The following data cover 7 crystals of space group F-43m. Their density of states near the Fermi level and maximum atomic spin moment were calculated with PBE, using PySCF. All crystal structures were relaxed beforehand with PBEsol. Unlike the other values, the mean atomic mass is fixed by the formula and was not calculated.

| crystal | mean atomic mass (u) | DOS within 0.2 eV of the Fermi level (states/eV per atom) | max. spin moment of an atom (μB) |
|---|---|---|---|
| MnCoRuSi | 61 | 0.491 | 3.1 |
| TbLuFe4 | 93 | 0.552 | 8.0 |
| LaGdAu4 | 181 | 0.856 | 7.4 |
| LaLuFe4 | 90 | 0.874 | 2.2 |
| LuYFe4 | 81 | 0.976 | 1.9 |
| TaVCo4 | 78 | 1.628 | 0.4 |
| ErNi4Au | 100 | 2.538 | 2.7 |

The densities of states near the Fermi level and maximum atomic spin moments broadly run in opposite directions: crystals with a higher density of states near the Fermi level mostly show a smaller maximum atomic spin moment. ErNi4Au is an exception: its density of states near the Fermi level is higher than that of LuYFe4 (2.538 states/eV per atom against 0.976 states/eV per atom), yet its maximum atomic spin moment is larger (2.7 μB against 1.9 μB). At 8.0 μB, the maximum atomic spin moment of TbLuFe4 is the largest in the table. The maximum atomic spin moment of TaVCo4, at 0.4 μB, is the smallest.